### Crystals of space group C2: band gaps

The data cover 7 crystals of space group C2. Their band gaps were computed in VASP at the AM05 level. These calculations start from structures relaxed with PBEsol. The column with the mean atomic mass comes from the formula alone.

| crystal | band gap (eV) | mean atomic mass (u) |
|---|---|---|
| AlGa2In3Sb6 | 0.00 | 103.45 |
| Si3Pb3N8 | 0.00 | 58.42 |
| Cu5Sn | 0.00 | 72.74 |
| AlGa2In3As6 | 0.18 | 80.03 |
| Si4C | 0.37 | 24.87 |
| CdHg2Te3 | 0.38 | 149.40 |
| AlGa2In3P6 | 1.26 | 58.06 |

In the series AlGa2In3P6 1.26 eV, AlGa2In3As6 0.18 eV, AlGa2In3Sb6 0.00 eV, only one element changes, moving down its group. The band gap decreases every time. In this table, the band gap does not follow the mean atomic mass in any clear way. Si3Pb3N8 and AlGa2In3P6 agree closely in mean atomic mass, with 58.42 u and 58.06 u. They differ clearly in band gap, with 0.00 eV and 1.26 eV.

With AM05, calculated band gaps usually fall short of measured ones.